Using the unnamed code and PBE, we calculated the maximum shift of a host atom, gap between filled and empty levels and maximum atomic spin moment for 10 nitrogen vacancies in crystals that contain nitrogen, and the table shows the results.

| crystal | crystal structure | defect | max. shift of a host atom (Å) | gap between filled and empty levels (eV) | max. spin moment of an atom (μB) |
|---|---|---|---|---|---|
| ZnAl6SiN8 | Pm | N vacancy (site 5 of 6), cell of 31 atoms | 0.11 | 0.4 | 0.073 |
| Y2AlGa2InN6 | P1 | N vacancy (site 4 of 6), cell of 35 atoms | 0.20 | 0.1 | 0.070 |
| Hf5GeN8 | I-4 | N vacancy (next to 1 Ge and 2 Hf), cell of 27 atoms | 0.23 | 0.4 | 0.069 |
| LiSiNO | Pca2_1 | N vacancy, cell of 31 atoms | 0.39 | 0.7 | 0.068 |
| Si2N2O | Cmc2_1 | N vacancy, cell of 39 atoms | 0.29 | 0.7 | 0.060 |
| Y2Al2GaInN6 | P1 | N vacancy (site 1 of 6), cell of 35 atoms | 0.42 | 0.2 | 0.053 |
| Si3N4 | I-43d | N vacancy, cell of 27 atoms | 0.08 | 0.0 | 0.045 |
| LaSc3N4 | Cmmm | N vacancy (next to 2 La and 4 Sc), cell of 31 atoms | 0.25 | 0.0 | 0.036 |
| Al5GaN6 | Cm | N vacancy (site 3 of 6), cell of 35 atoms | 0.06 | 0.0 | 0.027 |
| AlN | wurtzite | N vacancy, cell of 35 atoms | 0.03 | 0.0 | 0.022 |

A larger gap between filled and empty levels mostly comes with a larger maximum atomic spin moment. The N vacancy in Si2N2O and the N vacancy in Y2AlGa2InN6 go against this trend. The N vacancy in Si2N2O has the larger gap between filled and empty levels (0.7 eV against 0.1 eV), yet its maximum atomic spin moment is smaller, at 0.060 μB against 0.070 μB. The N vacancy in ZnAl6SiN8 has the largest maximum atomic spin moment in the table, at 0.073 μB, and the N vacancy in AlN the smallest, at 0.022 μB.